**The densities of states near the Fermi level of crystals that contain platinum**

The table lists the densities of states near the Fermi level of 12 crystals that contain platinum. The values were calculated with revPBE in GPAW. Structure relaxation was done earlier, with PBEsol. Unlike the other values, the mean atomic mass follows directly from the formula.

| crystal | mean atomic mass (u) | DOS within 0.2 eV of the Fermi level (states/eV per atom) |
|---|---|---|
| NiPt (P4/mmm) | 126.9 | 1.411 |
| Co3Cu2Pt (Cmmm) | 83.2 | 1.236 |
| Zr2AgPt (P4/mmm) | 121.3 | 1.020 |
| Fe2Co3Pt (Cmmm) | 80.6 | 0.814 |
| VPtSi (half-Heusler) | 91.4 | 0.764 |
| Co3Cu4Pt (P3m1) | 78.3 | 0.603 |
| Cu3AgPt2 (Pm) | 114.8 | 0.360 |
| PtSn4 (Ccce) | 134.0 | 0.314 |
| Al3Cu2Pt (P4/mmm) | 67.2 | 0.263 |
| Pt2SiGe (P2_1/m) | 122.7 | 0.240 |
| Pd2Pt2Si3Ge (Pm) | 95.0 | 0.240 |
| Pt2SiGe (Pmn2_1) | 122.7 | 0.232 |

These crystals show no clear trend in the mean atomic mass with the density of states near the Fermi level. Averaged over the 3 crystals that contain germanium, the density of states near the Fermi level is 0.237 states/eV per atom. Averaged over the others, it is 0.754 states/eV per atom.